Maximum shift of a host atom and maximum gap near the Fermi level across hydrogen interstitials

Below are 6 hydrogen interstitials with their maximum shift of a host atom and maximum gap near the Fermi level, all computed at the PBE level using CP2K.

| crystal | crystal structure | defect | max. shift of a host atom (Å) | max. gap near the Fermi level (eV) |
|---|---|---|---|---|
| LiBr | I4/mmm | H interstitial, +2% biaxial strain in the (001) plane, cell of 33 atoms | 0.15 | 1.78 |
| CaGaGeH | P3m1 | H interstitial, cell of 37 atoms | 0.15 | 0.25 |
| SiGeO4 | Pc | H interstitial, cell of 25 atoms | 0.30 | 3.41 |
| SnO2 | P4_2/mnm | H interstitial, cell of 25 atoms | 0.37 | 0.51 |
| SiGe | R-3m | H interstitial, cell of 53 atoms | 0.44 | 0.30 |
| Al3InN4 | Cm | H interstitial, cell of 33 atoms | 0.84 | 2.04 |

The largest maximum gap near the Fermi level in the table belongs to the H interstitial in SiGeO4 (3.41 eV), the smallest to the H interstitial in CaGaGeH (0.25 eV). Here the maximum gap near the Fermi level does not follow the maximum shift of a host atom in any obvious way.